Calculations with revPBE+D3 in SIESTA 5.4.2 provided the minimum direct gaps of the 6 crystals that contain gallium in the table. Structural relaxation was carried out beforehand with PBE. The mean atomic mass is not a calculated result but follows directly from the chemical formula.

```
crystal             mean atomic mass (u)  minimum direct gap (eV)
GaAlN2 (Cm)                           31                     2.92
GaAlN2 (P3m1)                         31                     2.72
GaAlP2 (Cm)                           40                     1.71
GaAlAs2 (Cm)                          62                     1.06
AlGa5As6 (Cm)                         69                     0.59
GaAs (zinc blende)                    72                     0.32
```

The minimum direct gap ranges from 0.32 eV for GaAs to 2.92 eV for GaAlN2 (Cm). The mean atomic mass tends to decrease as the minimum direct gap increases: crystals whose minimum direct gap is larger mostly have a lower mean atomic mass. The 3 crystals that contain arsenic have a mean minimum direct gap of 0.66 eV, compared with 2.45 eV for the others. For GaAlN2 (Cm) 2.92 eV, GaAlP2 1.71 eV, GaAlAs2 1.06 eV, the minimum direct gap becomes smaller with each step down the group of the exchanged element.